### C-axis Drude plasma energy, basal-plane product of resistivity and mean free path and mean nearest-neighbour distance of crystals of space group P4/mmm

The table below lists c-axis Drude plasma energy, basal-plane product of resistivity and mean free path and mean nearest-neighbour distance for 10 crystals of space group P4/mmm. All values were calculated with PBEsol in Quantum ESPRESSO.

```
crystal,c-axis Drude plasma energy (eV),basal-plane product of resistivity and mean free path (×10⁻¹⁶ Ω m²),mean nearest-neighbour distance (Å)
VCr,5.6,5.5,2.48
Al2CuRu,5.0,11.9,2.56
NbAlMo2,6.6,16.4,2.70
TiTa2Al,5.1,8.9,2.80
NbCo2Cu,2.6,19.7,2.51
TaNbW2,8.3,6.7,2.78
HfTaCN,8.1,7.4,2.23
CoMoSi4,3.2,16.6,2.39
AlCu,9.0,9.4,2.56
Al3AuRu2,4.2,12.5,2.57
```

For basal-plane product of resistivity and mean free path, NbCo2Cu is at the top with 19.7 ×10⁻¹⁶ Ω m². VCr is at the bottom with 5.5 ×10⁻¹⁶ Ω m². Crystals with a higher c-axis Drude plasma energy mostly have a smaller basal-plane product of resistivity and mean free path. It is a tendency, not a strict rule. Compare AlCu with VCr. AlCu has the higher c-axis Drude plasma energy of the two, 9.0 eV against 5.6 eV. Its basal-plane product of resistivity and mean free path is still larger, 9.4 ×10⁻¹⁶ Ω m² against 5.5 ×10⁻¹⁶ Ω m². Split the table by whether the crystals contain tantalum. The 3 that do average 7.7 ×10⁻¹⁶ Ω m² in basal-plane product of resistivity and mean free path, the others 13.1 ×10⁻¹⁶ Ω m².